### Minimum optical phonon frequency and lattice parameter a of crystals of space group P3m1 that contain arsenic

For 8 crystals of space group P3m1 that contain arsenic, the minimum optical phonon frequency and lattice parameter a were calculated with PET-MAD-S 1.6+D3(BJ), using UPET 0.3.1. The results are gathered in the table below. The column with the mean atomic mass is not calculated. Its values follow from the formula of each crystal.

```
crystal	min. optical phonon at Γ (cm⁻¹)	a (Å)	mean atomic mass (u)
Al6As5P	46.2	3.97	47.29
AlIn2As3	41.4	4.19	80.23
Al2GaAs3	62.2	3.99	58.08
GaInAs2	52.6	4.13	83.60
Al2BAsP2	85.7	3.69	33.61
Al2SbAs	62.2	4.16	62.66
TiAsCl	166.1	3.48	52.75
Al3Sb2As	47.0	4.23	66.56
```

Crystals with a larger lattice parameter a tend to have a lower minimum optical phonon frequency. Al2SbAs and Al6As5P are one example that goes against this tendency. Al2SbAs has the larger lattice parameter a (4.16 Å against 3.97 Å), but its minimum optical phonon frequency is higher: 62.2 cm⁻¹ against 46.2 cm⁻¹. The minimum optical phonon frequency of TiAsCl, 166.1 cm⁻¹, is the highest in the table, while that of AlIn2As3, 41.4 cm⁻¹, is the lowest.